### Net spin moments per atom of crystals of three elements: calculated values

The net spin moments per atom of 9 crystals of three elements were obtained from HSE03 calculations performed with the unnamed plane-wave code and are collected in the table. The crystal structures had been relaxed beforehand with rVV10. Unlike the other quantities, the mean atomic mass follows from the composition alone and was not obtained from the calculations.

```
crystal   structure  mean atomic mass (u)  net moment per atom (μB)
CrSBr          Pmmn                    55                     1.000
RuPBr         P-6m2                    71                     0.625
MnPbCl6        Pmma                    59                     0.500
V2Ge2Te5      P-3m1                    98                     0.453
Hf3VS8        P-3m1                    70                     0.083
Mn2PCl         P3m1                    44                     0.003
Mn2PI          P3m1                    67                     0.000
FeClO          P2/c                    36                     0.000
TiFeTe4        P2/m                   102                     0.000
```

For RuPBr and Hf3VS8, the mean atomic mass is nearly identical (71 u and 70 u), but the net spin moment per atom differs markedly (0.625 μB and 0.083 μB). Within this table, the net spin moment per atom shows no recognisable trend with the mean atomic mass.